The following table reports calculated values of the mean nearest-neighbour distance, bulk modulus and Poisson's ratio for 17 crystals of space group P4/nmm, obtained at the r2SCAN level in the unnamed code.

| crystal | mean nearest-neighbour distance (Å) | bulk modulus (GPa) | Poisson's ratio |
|---|---|---|---|
| TaVN | 2.1311 | 297 | 0.27 |
| TaNbC2 | 2.2229 | 326 | 0.23 |
| TaSeN | 2.3681 | 189 | 0.34 |
| Cr4AlGa | 2.4439 | 205 | 0.27 |
| ZrNiP2 | 2.4498 | 162 | 0.28 |
| MoSiAs | 2.5595 | 168 | 0.27 |
| LaZnSbO | 2.5621 | 66 | 0.39 |
| TiRuGe | 2.5858 | 146 | 0.32 |
| MoSiGe | 2.5939 | 193 | 0.16 |
| ThBrN | 2.6765 | 36 | 0.19 |
| NaMgP | 2.6931 | 41 | 0.25 |
| NaMgAs | 2.7740 | 37 | 0.24 |
| ZrGeTe | 2.8680 | 41 | 0.16 |
| NaLiTe | 2.9173 | 25 | 0.24 |
| YTiSn | 2.9732 | 81 | 0.27 |
| ThInTe | 3.1659 | 71 | 0.28 |
| ThSb2 | 3.1919 | 77 | 0.31 |

Averaged over the 3 crystals that contain germanium, the Poisson's ratio is 0.21, while the other crystals average 0.27. Knowing the Poisson's ratio of a crystal in this set says little about its bulk modulus, since the two vary without any evident pattern.